### Point defects in crystals that contain cadmium: distance to the site's neighbours and change in volume per atom

This entry covers 10 point defects in crystals that contain cadmium. Their distance to the site's neighbours and change in volume per atom were calculated with SevenNet-0, using SevenNet.

| crystal | crystal structure | defect | mean distance to neighbours (Å) | change in volume (%) |
|---|---|---|---|---|
| Mg2Zn2CdO5 | R3m | 16.7% Mn | 2.081 | 0.81 |
| CdS | zinc blende | Ir-doped, cell of 32 atoms | 2.341 | -1.32 |
| Cd3TeO6 | P2_1/c | 8.33% In | 2.369 | 0.08 |
| Zn2CdS3 | P3m1 | 3.7% As | 2.471 | 0.55 |
| Cd4TeS3 | P-43m | P-doped, cell of 32 atoms | 2.520 | 0.54 |
| ZnCd4Se5 | I-4m2 | 20% P | 2.551 | -1.06 |
| CdS2 | Pa-3 | 12.5% Cl | 2.696 | 3.20 |
| CaCd2P2 | P-3m1 | Li-doped, cell of 30 atoms | 2.821 | -0.79 |
| Cd2Sn2Sb3P | C2 | 25% Bi | 2.969 | 3.32 |
| Sc6InCd | P-6m2 | Zn-doped, cell of 48 atoms | 3.151 | -0.65 |

The largest distance to the site's neighbours here is 3.151 Å, for Zn-doped Sc6InCd. The smallest is 2.081 Å, for Mg2Zn2CdO5 with 16.7% Mn. No clear link between distance to the site's neighbours and change in volume per atom appears here. The mean distance to the site's neighbours is 2.368 Å for the 3 crystals that contain zinc. It is 2.695 Å for the remaining ones.